Calculated maximum atomic spin moment and gap between filled and empty levels of point defects in crystals that contain germanium

For 11 point defects in crystals that contain germanium, the maximum atomic spin moment and gap between filled and empty levels were calculated with PBE+D3(BJ), using CP2K, and are summarised in the table. Relaxation of the structures had been carried out beforehand with PBEsol.

```
crystal	crystal structure	defect	max. spin moment of an atom (μB)	gap between filled and empty levels (eV)
Si5GeN8	Pm	N vacancy (site 1 of 8), cell of 27 atoms	0.4	0.2
GeAsSe	–	As-on-Ge antisite (site 1 of 2), sheet, cell of 24 atoms	0.2	0.1
Si2GeO6	C2	H interstitial, cell of 37 atoms	0.8	0.9
Si3GeO8	C2	Si vacancy (site 2 of 2), cell of 47 atoms	0.9	0.7
SiGeO4	Pc	Si vacancy, cell of 23 atoms	1.0	1.3
In2Ge2O7	Fd-3m	Mg-doped, cell of 44 atoms	0.1	0.0
Ge3N4	I-43d	F interstitial, cell of 29 atoms	0.1	0.0
GeC3O8	C2	12.5% N	0.9	0.9
Si2GeN4	Cc	N interstitial, cell of 29 atoms	0.5	0.7
SiGeSn2O8	Cmm2	Sn vacancy (site 1 of 2), cell of 23 atoms	0.6	0.0
GeTe2O6	P2_1/c	Cl-doped, cell of 36 atoms	0.8	0.8
```

A mean gap between filled and empty levels of 0.7 eV is obtained for the 7 crystals that contain oxygen, compared with 0.2 eV for the rest. A larger maximum atomic spin moment mostly goes with a larger gap between filled and empty levels. An exception is seen for the Si vacancy in Si3GeO8 and the H interstitial in Si2GeO6: the Si vacancy in Si3GeO8 has the larger maximum atomic spin moment of the two (0.9 μB against 0.8 μB), yet its gap between filled and empty levels is smaller (0.7 eV against 0.9 eV).